Calculated mean nearest-neighbour distance and lattice parameter c for a set of crystals of space group Pmm2 that contain nitrogen

The table below lists the mean nearest-neighbour distance and lattice parameter c of 6 crystals of space group Pmm2 that contain nitrogen, calculated with RPBE in SIESTA. The mean atomic mass depends only on the formula, so it is not a result of the calculations.

\begin{tabular}{lrrr}
\hline
crystal & mean atomic mass (u) & mean nearest-neighbour distance (Å) & c (Å) \\
\hline
AlInSbN & 69.4 & 2.2293 & 6.05 \\
NbMoN2 & 54.2 & 2.2203 & 5.08 \\
AlWN2 & 59.7 & 2.1437 & 5.02 \\
WMoN2 & 77.0 & 2.1881 & 5.01 \\
AlIn3N4 & 53.4 & 2.0629 & 4.93 \\
CrMoN2 & 44.0 & 2.1115 & 4.84 \\
\hline
\end{tabular}

Sorting the table by mean nearest-neighbour distance shows the lattice parameter c mostly increasing along with it. The rule does not hold for every pair. Although WMoN2 has the larger mean nearest-neighbour distance (2.1881 Å, compared with 2.1437 Å for AlWN2), its lattice parameter c of 5.01 Å is smaller than the 5.02 Å of AlWN2. AlInSbN has the largest lattice parameter c in the set, at 6.05 Å, while the smallest lattice parameter c belongs to CrMoN2, at 4.84 Å.